## Computed distance to the site's neighbours and change in volume per atom for point defects in crystals that contain selenium

For 12 point defects in crystals that contain selenium I have computed the distance to the site's neighbours and change in volume per atom with rVV10, using the unnamed code. The results are collected in the table below.

| crystal | crystal structure | defect | mean distance to neighbours (Å) | change in volume (%) |
|---|---|---|---|---|
| ReW3SeS7 | P3m1 | F-doped, cell of 36 atoms | 2.33 | −1.23 |
| AuSe | C2/m | S-doped, cell of 24 atoms | 2.42 | −0.73 |
| AlGa5In2Se8 | P3m1 | Si-doped, cell of 64 atoms | 2.44 | −0.12 |
| GaSe | P6_3/mmc | Al-doped, cell of 32 atoms | 2.52 | −0.17 |
| TiNbSe | P4/nmm | P-doped, cell of 24 atoms | 2.53 | −1.26 |
| Ge2SeS | Pm | 12.5% As | 2.58 | −1.12 |
| NbSn2Se3S3 | P3m1 | Cl-doped, cell of 36 atoms | 2.81 | 0.90 |
| VSe2 | CdI2 type | Sb-doped, cell of 27 atoms | 2.83 | 0.47 |
| NbW3Se8 | P-6m2 | I-doped, cell of 36 atoms | 2.85 | 1.02 |
| SnSe2 | CdI2 type | Pb-doped, cell of 27 atoms | 2.92 | −0.13 |
| HfSe2 | CdI2 type | La-doped, cell of 27 atoms | 2.96 | 2.94 |
| ZrTiSe4 | P2/m | 12.5% Bi | 3.02 | 2.92 |

Of the crystals in the table, La-doped HfSe2 has the largest change in volume per atom, 2.94 %, and P-doped TiNbSe the smallest, −1.26 %. A larger distance to the site's neighbours goes, in most cases, with a larger change in volume per atom. Consider P-doped TiNbSe and S-doped AuSe. The distance to the site's neighbours is 2.53 Å for P-doped TiNbSe and 2.42 Å for S-doped AuSe, so P-doped TiNbSe has the larger distance to the site's neighbours. Its change in volume per atom, however, is smaller: −1.26 %, as against −0.73 %.